**Table of minimum direct gaps for crystals that contain nitrogen**

Calculations with r2SCAN+D3(BJ) in VASP gave the minimum direct gaps listed here for 14 crystals that contain nitrogen. Before these calculations, all structures had been relaxed with PBEsol. Unlike the other columns, the mean atomic mass follows directly from each formula.

| crystal | mean atomic mass (u) | minimum direct gap (eV) |
|---|---|---|
| K6I3N (Fm-3m) | 62.9 | 0.186 |
| GaIn2N3 (Cmcm) | 56.9 | 0.575 |
| Ga3InN4 (P-43m) | 47.5 | 1.385 |
| InAlN2 (Pmc2_1) | 42.5 | 1.818 |
| AlGaInN3 (Imm2) | 42.3 | 1.602 |
| Ga3AlN4 (P-43m) | 36.5 | 2.811 |
| CaGeN2 (I-42d) | 35.2 | 3.347 |
| AlGa2N3 (P6_3mc) | 34.7 | 2.987 |
| AlBAsN (Pmc2_1) | 31.7 | 0.746 |
| GaAlN2 (Pmc2_1) | 31.2 | 3.560 |
| Si2GeN4 (P2_1/m) | 26.4 | 4.349 |
| Ca2HN (P-3m1) | 23.8 | 2.114 |
| ZnN2O6 (Pa-3) | 21.0 | 3.889 |
| NaN3 (C2/m) | 16.3 | 4.802 |

The minimum direct gap is largest for NaN3 (4.802 eV) and smallest for K6I3N (0.186 eV). Where the mean atomic mass is higher, the minimum direct gap is mostly smaller. Compare InAlN2 and AlBAsN: the mean atomic mass is 42.5 u for InAlN2 and 31.7 u for AlBAsN, while the minimum direct gap is 1.818 eV and 0.746 eV. So the crystal with the higher mean atomic mass here has the larger minimum direct gap. Another case runs against the trend: CaGeN2 has a higher mean atomic mass than Ca2HN (35.2 u and 23.8 u), but the minimum direct gap of CaGeN2 is larger, with 3.347 eV against 2.114 eV. Of the crystals, 4 contain indium. Their mean minimum direct gap is 1.345 eV, compared with 2.879 eV for the remainder.